**Worked example: transverse speed of sound, formation energy, elastic constant C44 and Poisson's ratio of crystals that contain zinc**

All the values in the table below come from calculations, not measurements: PET-MAD-S 1.6 in UPET was used to work out the transverse speed of sound, formation energy, elastic constant C44 and Poisson's ratio of 9 crystals that contain zinc.

| crystal | transverse speed of sound (km/s) | formation energy (eV/atom) | C44 (GPa) | Poisson's ratio |
|---|---|---|---|---|
| TiZnI6 (R-3) | 1.55 | -0.843 | 11.7 | 0.28 |
| Zn2Cd3HgS6 (P3m1) | 1.90 | -0.763 | 15.7 | 0.37 |
| HgZnTe2 (P3m1) | 1.43 | -0.378 | 10.2 | 0.35 |
| ZnPt3 (Cu3Au type) | 1.93 | -0.380 | 96.7 | 0.35 |
| Mg3ZnSe4 (R-3m) | 2.81 | -1.225 | 34.9 | 0.27 |
| MgZnCd2S4 (P3m1) | 2.22 | -1.070 | 16.6 | 0.36 |
| Zn2BeSeS2 (P3m1) | 3.04 | -0.982 | 35.0 | 0.28 |
| Zn3HgTe2Se2 (P3m1) | 1.86 | -0.553 | 18.3 | 0.31 |
| Zn2CdHgS4 (P3m1) | 1.99 | -0.740 | 17.2 | 0.35 |

There is a tendency here: the higher the transverse speed of sound, the lower the formation energy. It does not hold for every pair. Compare ZnPt3 with TiZnI6. Although ZnPt3 has the higher transverse speed of sound of the two (1.93 km/s and 1.55 km/s), its formation energy of -0.380 eV/atom is higher than the -0.843 eV/atom of TiZnI6.